## Surface energy, density of states near the Fermi level and work function of films that contain silicon

We calculated the surface energy, density of states near the Fermi level and work function of 11 films that contain silicon with PBEsol in VASP, and the results are listed below.

<table>
<tr><th>crystal</th><th>crystal structure</th><th>film</th><th>surface energy (J/m²)</th><th>DOS within 0.2 eV of the Fermi level (states/eV per atom)</th><th>work function (eV)</th></tr>
<tr><td>Si7C(11-20)</td><td>R3m</td><td>9.1 Å</td><td>1.1</td><td>0.26</td><td>4.9</td></tr>
<tr><td>ZrTiSi2Ge2(110)</td><td>F222</td><td>4.3 Å</td><td>1.4</td><td>0.53</td><td>4.3</td></tr>
<tr><td>HfCo2Si(110)</td><td>P4/mmm</td><td>5.9 Å</td><td>1.9</td><td>0.76</td><td>4.1</td></tr>
<tr><td>ScCoSi(010)</td><td>Pnma</td><td>4.0 Å</td><td>2.1</td><td>0.91</td><td>3.4</td></tr>
<tr><td>NbNiSi(110)</td><td>half-Heusler</td><td>9.9 Å</td><td>2.0</td><td>0.44</td><td>4.6</td></tr>
<tr><td>HfTiSi3Ge(100)</td><td>C2</td><td>6.4 Å</td><td>1.9</td><td>0.58</td><td>4.2</td></tr>
<tr><td>ZrTiSiGe(010)</td><td>P2_1/m</td><td>7.4 Å</td><td>1.9</td><td>0.65</td><td>3.8</td></tr>
<tr><td>W3Si5Ge(100)</td><td>Fmm2</td><td>4.6 Å</td><td>2.4</td><td>0.74</td><td>4.6</td></tr>
<tr><td>Ta3Si2Ge4(001)</td><td>C2</td><td>20.0 Å</td><td>2.3</td><td>0.54</td><td>4.4</td></tr>
<tr><td>NbWSi2Ge2(010)</td><td>Cm</td><td>9.8 Å</td><td>2.5</td><td>0.51</td><td>4.6</td></tr>
<tr><td>YSi2(11-20)</td><td>P6/mmm</td><td>4.1 Å</td><td>1.1</td><td>0.83</td><td>4.4</td></tr>
</table>

Of all the crystals in the table, Si7C(11-20) has the largest work function at 4.9 eV, while ScCoSi(010) has the smallest work function at 3.4 eV. On the whole, crystals with a higher density of states near the Fermi level have a smaller work function, though not every pair follows this.

Not all crystals follow this pattern. The density of states near the Fermi level is higher for W3Si5Ge(100) (0.74 states/eV per atom) than for ZrTiSi2Ge2(110) (0.53 states/eV per atom), whereas the work function of W3Si5Ge(100) (4.6 eV) is larger than that of ZrTiSi2Ge2(110) (4.3 eV). YSi2(11-20) is a further exception. Its density of states near the Fermi level is higher than that of ZrTiSiGe(010) (0.83 states/eV per atom against 0.65 states/eV per atom), yet its work function is larger than that of ZrTiSiGe(010) (4.4 eV against 3.8 eV).